The table lists the band gap, electron affinity and ionisation energy of 8 films that contain lead, calculated with PBEsol in SIESTA. Each structure was first relaxed with PBE.

```
crystal            crystal structure                     film  band gap (eV)  electron affinity (eV)  ionisation energy (eV)
SrCa2MgPb2(100)               Pmn2_1                    5.1 Å            0.3                    1.37                    1.71
PbSeO3(001)                   P2_1/m                    6.4 Å            3.7                    2.22                    5.92
SnPb4Se3S2(11-20)               R-3m                    4.3 Å            1.4                    3.15                    4.59
SrPbS2(001)                        –  12 Å, Pb at the surface            1.4                    3.32                    4.73
Pb3Se2S(11-20)                 P-3m1                    8.7 Å            1.2                    3.45                    4.67
CdPb2As2(100)                 Cmc2_1                    9.0 Å            0.4                    3.89                    4.24
Sn2PbS3(10-10)                 P-3m1                   10.8 Å            0.4                    4.20                    4.62
MgBe2Pb2S5(100)                 C2/m                    6.4 Å            0.7                    4.73                    5.39
```

Broadly, ionisation energy and band gap rise together, so a higher ionisation energy usually means a larger band gap. MgBe2Pb2S5(100) goes against this: its ionisation energy is higher than that of SnPb4Se3S2(11-20) (5.39 eV against 4.59 eV), yet its band gap is smaller (0.7 eV against 1.4 eV). PbSeO3(001) has the largest band gap in the table, 3.7 eV, and SrCa2MgPb2(100) the smallest, 0.3 eV. Averaged over the 3 crystals that contain selenium, the band gap is 2.1 eV, against 0.6 eV for the remainder.